# Computed density and bulk modulus for a set of elemental crystals

This memo collects calculated density and bulk modulus for 11 elemental crystals. The calculations were run with AM05 in Quantum ESPRESSO.

```
crystal	density (g/cm³)	bulk modulus (GPa)
Ir (fcc)	22.9	392.5
Ru (fcc)	12.6	346.7
Rh (fcc)	12.7	299.1
Pt (fcc)	21.7	293.9
Ni (fcc)	9.5	234.9
Ta (bcc)	17.1	209.2
Pd (fcc)	12.1	204.7
Cu (fcc)	9.4	176.0
Hf (fcc)	13.7	108.4
Al (fcc)	2.8	86.0
Te (P3_121)	6.6	32.4
```

At the upper end of the density values is Ir, with 22.9 g/cm³. At the lower end is Al, with 2.8 g/cm³. In most cases, a higher bulk modulus goes together with a higher density. One exception: Ni has a higher bulk modulus than Hf (234.9 GPa against 108.4 GPa), while the density of Ni is lower (9.5 g/cm³ against 13.7 g/cm³). Rh and Pt have nearly the same bulk modulus (299.1 GPa and 293.9 GPa), yet their values of density differ clearly: 12.7 g/cm³ and 21.7 g/cm³.